Using HSEsol as implemented in VASP 6.6.1, we computed the band gaps of 10 crystals of space group P-3m1, and the table shows them side by side. Before these calculations, the crystal structures were relaxed with PBE+D3(BJ). The mean atomic mass is not a calculated result. It follows directly from the chemical formula.

| crystal | mean atomic mass (u) | band gap (eV) |
|---|---|---|
| MgAl2H8 | 7.8 | 5.6 |
| Hf2TiSe2S4 | 76.8 | 0.5 |
| ZrSnS4 | 56.4 | 1.5 |
| TiPb2Se2S4 | 83.2 | 0.0 |
| ZrHfS4 | 66.3 | 1.4 |
| AlB2P3 | 23.6 | 0.0 |
| MoSeS | 69.0 | 1.1 |
| AlB2As3 | 45.6 | 0.0 |
| TiSn2Se2S4 | 63.5 | 0.9 |
| HfSnS4 | 70.9 | 1.6 |

No clear link between mean atomic mass and band gap emerges from these rows.